Entries: 7 crystals of space group C222 that contain lead. Columns: lattice parameter c and volume per atom, as calculated with MACE-MPA-0 in MACE 0.3.16.

| crystal | c (Å) | volume per atom (Å³) |
|---|---|---|
| AuHgPb8 | 7.0081 | 31.15 |
| CdAuPb8 | 6.9827 | 31.00 |
| MgAuPb8 | 6.9660 | 30.74 |
| ZrPb2O6 | 6.9513 | 27.04 |
| GePb2O6 | 6.9372 | 23.60 |
| Sn9Pb3O16 | 6.5466 | 18.36 |
| Si2Ge3Pb | 5.8826 | 24.49 |

Crystals with a larger lattice parameter c mostly have a larger volume per atom. The comparison between GePb2O6 and Si2Ge3Pb breaks the pattern. The lattice parameter c is 6.9372 Å for GePb2O6 and 5.8826 Å for Si2Ge3Pb, but the volume per atom of GePb2O6, 23.60 Å³, is smaller than the 24.49 Å³ found for Si2Ge3Pb. The mean volume per atom is 30.96 Å³ among the 3 crystals that contain gold and 23.37 Å³ among the rest. Of all entries, AuHgPb8 has the largest volume per atom at 31.15 Å³, while Sn9Pb3O16 has the smallest at 18.36 Å³. The lattice parameter c of MgAuPb8 is 6.9660 Å, that of GePb2O6 is 6.9372 Å, nearly the same. The volume per atom is 30.74 Å³ for MgAuPb8 but 23.60 Å³ for GePb2O6.